# Minimum direct gaps of crystals of three elements

The numbers below are calculated, not measured. They give minimum direct gaps for 15 crystals of three elements, from r2SCAN runs in VASP. Before these runs, the structures were relaxed with a different method, PBEsol. I didn't calculate the mean atomic mass. It's taken from the formula of each crystal.

```
crystal   structure  minimum direct gap (eV)  mean atomic mass (u)
Mg3CdF8        Cmmm                      6.1                  28.1
Mg2TiO4      spinel                      5.0                  22.9
Si2SnO6          C2                      4.2                  30.1
Li5SbO5        C2/m                      4.0                  21.5
MgZnO2       P4/mmm                      3.7                  30.4
TaAlO4       I4_1md                      3.2                  45.3
V2Pb3O8          C2                      3.0                  65.5
CaLi4N2    I4_1/amd                      2.0                  13.7
CrPbO4         Pnma                      2.0                  53.9
HfSn3O8       P-4m2                      2.0                  55.2
Ga3AsP2        Imm2                      1.9                  57.7
Al4Sb3P        Pmm2                      1.0                  63.0
Y2Sc3N5        Immm                      0.8                  38.3
Pb5Te4Se     I4/mmm                      0.7                 162.5
GaIn2As3       Imm2                      0.3                  87.4
```

Of all these crystals, Mg3CdF8 has the largest minimum direct gap and GaIn2As3 the smallest. The values are 6.1 eV and 0.3 eV. Mean atomic mass and minimum direct gap tend to go opposite ways. Where the mean atomic mass is higher, the minimum direct gap is usually smaller.

Y2Sc3N5 and V2Pb3O8 are a counterexample. With 65.5 u against 38.3 u, V2Pb3O8 has the higher mean atomic mass. But its minimum direct gap is larger: 3.0 eV, against 0.8 eV for Y2Sc3N5. Of these crystals, 3 contain magnesium. Their mean minimum direct gap is 4.9 eV, against 2.1 eV for the rest.